## Density and mean nearest-neighbour distance of crystals of two elements

For 9 crystals of two elements, the density and mean nearest-neighbour distance given below were calculated with r2SCAN+rVV10, using VASP. The column of mean atomic mass depends only on the formula of each crystal, not on the calculations.

```
crystal     structure  density (g/cm³)  mean atomic mass (u)  mean nearest-neighbour distance (Å)
GeC3            P-6m2             3.43                 27.17                                 1.69
GeS         rock salt             4.48                 52.34                                 2.69
AsP               R3m             4.61                 52.95                                 2.42
Sb2S3            R-3m             4.64                 67.94                                 2.71
Ge2Te            Cmcm             5.44                 90.95                                 2.51
BaGe2       CdI2 type             5.70                 94.20                                 2.83
TaC         rock salt            14.42                 96.48                                 2.23
Rb2Te    antifluorite             3.24                 99.51                                 3.68
ZrTe2       CdI2 type             6.18                115.47                                 2.91
```

Of the crystals listed, Rb2Te has the largest mean nearest-neighbour distance (3.68 Å) and GeC3 the smallest (1.69 Å). Crystals with a higher mean atomic mass generally have a larger mean nearest-neighbour distance as well. TaC departs from this tendency: its mean atomic mass is higher than that of GeS (96.48 u against 52.34 u), yet its mean nearest-neighbour distance is smaller (2.23 Å against 2.69 Å).